For this exercise we took 10 crystals of three elements and calculated their net spin moment per atom and volume per atom with rev-vdW-DF2, using VASP. The results are in the table.

```
crystal   structure  net moment per atom (μB)  volume per atom (Å³)
CaMnCo10     P6/mmm                      1.65                  12.8
Fe2AsCl        P4mm                      1.16                  17.7
CrBrO          Pmmn                      1.00                  17.4
MnTeS          P2/m                      0.89                  20.9
CrPI          P-6m2                      0.81                  24.1
NiBrCl          R3m                      0.67                  21.3
Cu2ReBr6        R-3                      0.33                  25.4
CuBrCl         Imm2                      0.19                  25.8
HfVSe4         C2/m                      0.18                  22.4
VPtS4         P-3m1                      0.18                  18.1
```

- The volume per atom was largest for CuBrCl at 25.8 Å³ and smallest for CaMnCo10 at 12.8 Å³.
- As a rule, a larger volume per atom went along with a smaller net spin moment per atom in this table. The rule was a tendency, and it had exceptions.
- Not all crystals followed this. Compared with VPtS4, CrPI had a larger volume per atom, 24.1 Å³ against 18.1 Å³, and still a larger net spin moment per atom, 0.81 μB against 0.18 μB.